For this numerical experiment the gap between filled and empty levels and maximum atomic spin moment of 8 nitrogen vacancies were calculated with LDA, using SIESTA 5.4.2, and the results are collected in the following table. All calculations start from crystal structures that had been relaxed beforehand with PBEsol.

<table>
<tr><th>crystal</th><th>crystal structure</th><th>defect</th><th>gap between filled and empty levels (eV)</th><th>max. spin moment of an atom (μB)</th></tr>
<tr><td>Si3N4</td><td>I-43d</td><td>N vacancy, cell of 27 atoms</td><td>0.000</td><td>0.198</td></tr>
<tr><td>MgSiN2</td><td>Pna2_1</td><td>N vacancy (site 1 of 2), cell of 31 atoms</td><td>0.235</td><td>0.271</td></tr>
<tr><td>Si5GeN8</td><td>I-4</td><td>N vacancy (next to 1 Ge and 2 Si), cell of 27 atoms</td><td>0.027</td><td>0.269</td></tr>
<tr><td>NaNO3</td><td>R-3c</td><td>N vacancy, cell of 39 atoms</td><td>0.951</td><td>0.369</td></tr>
<tr><td>Si3Ge3N8</td><td>R3</td><td>N vacancy (next to 3 Si), cell of 27 atoms</td><td>0.000</td><td>0.188</td></tr>
<tr><td>Zr3Si3N8</td><td>R3</td><td>N vacancy (next to 2 Si), cell of 27 atoms</td><td>0.062</td><td>0.176</td></tr>
<tr><td>HfSi5N8</td><td>I-4</td><td>N vacancy (next to 3 Si), cell of 27 atoms</td><td>0.000</td><td>0.371</td></tr>
<tr><td>Al3GaB2N6</td><td>Cm</td><td>N vacancy (site 6 of 6), cell of 35 atoms</td><td>0.000</td><td>0.306</td></tr>
</table>

Across this table, the maximum atomic spin moment and the gap between filled and empty levels show no clear relation to each other.